Calculated formation energies of crystals that contain tellurium

The table below lists the formation energies of 9 crystals that contain tellurium, calculated with r2SCAN+rVV10 in VASP. It should be added that the mean atomic mass follows from the formula alone and is not an outcome of the calculations.

```
crystal    structure  formation energy (eV/atom)  mean atomic mass (u)
GeTe            Cmcm                       -0.01                 100.1
BiSbTeSe2        R3m                       -0.27                 123.3
Sn3Te2Se       P-3m1                       -0.33                 115.1
PdTeSe          P3m1                       -0.34                 104.3
Pt3Te4          R-3m                       -0.42                 156.5
LiGaTe2         P3m1                       -0.50                  83.0
HfWTe2Se2       P3m1                       -0.61                 129.2
ScAuTe2        P-3m1                       -0.78                 124.3
Nb4Te5S3          Cm                       -0.81                  92.2
```

- Within this set, the mean atomic mass offers no reliable guide to the formation energy.
- GeTe shows the highest formation energy in the set, -0.01 eV/atom, while the lowest formation energy, -0.81 eV/atom, is found for Nb4Te5S3.
- A comparison of BiSbTeSe2 and ScAuTe2 shows that a nearly equal mean atomic mass (123.3 u, 124.3 u) can go with a clearly different formation energy (-0.27 eV/atom, -0.78 eV/atom).